Crystals of space group P2/c that contain oxygen, calculated minimum direct gap, lattice parameter c and density

This table holds calculated values of the minimum direct gap, lattice parameter c and density for 11 crystals of space group P2/c that contain oxygen. All calculations used PBE and were run in VASP 6.6.1.

<table>
<tr><th>crystal</th><th>minimum direct gap (eV)</th><th>c (Å)</th><th>density (g/cm³)</th></tr>
<tr><td>LuTaO4</td><td>4.42</td><td>5.25</td><td>9.239</td></tr>
<tr><td>TaInO4</td><td>3.70</td><td>5.23</td><td>7.957</td></tr>
<tr><td>LuNbO4</td><td>3.61</td><td>5.25</td><td>7.722</td></tr>
<tr><td>LaTaO4</td><td>4.13</td><td>5.51</td><td>7.554</td></tr>
<tr><td>YTaO4</td><td>4.38</td><td>5.33</td><td>7.335</td></tr>
<tr><td>TaAlO4</td><td>3.85</td><td>4.93</td><td>7.280</td></tr>
<tr><td>ScTaO4</td><td>4.05</td><td>5.16</td><td>6.704</td></tr>
<tr><td>MgWO4</td><td>3.40</td><td>4.98</td><td>6.666</td></tr>
<tr><td>WGeO4</td><td>2.24</td><td>5.03</td><td>6.120</td></tr>
<tr><td>NbInO4</td><td>3.29</td><td>5.20</td><td>6.032</td></tr>
<tr><td>ZnSeO4</td><td>0.70</td><td>4.85</td><td>5.443</td></tr>
</table>

LaTaO4 has the largest lattice parameter c in the table, 5.51 Å, and ZnSeO4 the smallest, 4.85 Å. In most cases, the crystal with the larger lattice parameter c also has the higher density. An example that does not fit is NbInO4, whose lattice parameter c (5.20 Å) is larger than that of TaAlO4 (4.93 Å), although its density (6.032 g/cm³) is lower than that of TaAlO4 (7.280 g/cm³). YTaO4 and TaInO4 are another exception. YTaO4 has the larger lattice parameter c (5.33 Å against 5.23 Å), yet its density is lower than that of TaInO4 (7.335 g/cm³ against 7.957 g/cm³). The series ScTaO4 5.16 Å, YTaO4 5.33 Å, LaTaO4 5.51 Å replaces one element by the next heavier member of its group, and the lattice parameter c grows each time. If we take only the 6 crystals that contain tantalum, the mean lattice parameter c is 5.24 Å, compared with 5.06 Å for the remaining ones. PBE usually gives volumes slightly larger than measured, and so densities that are slightly too low.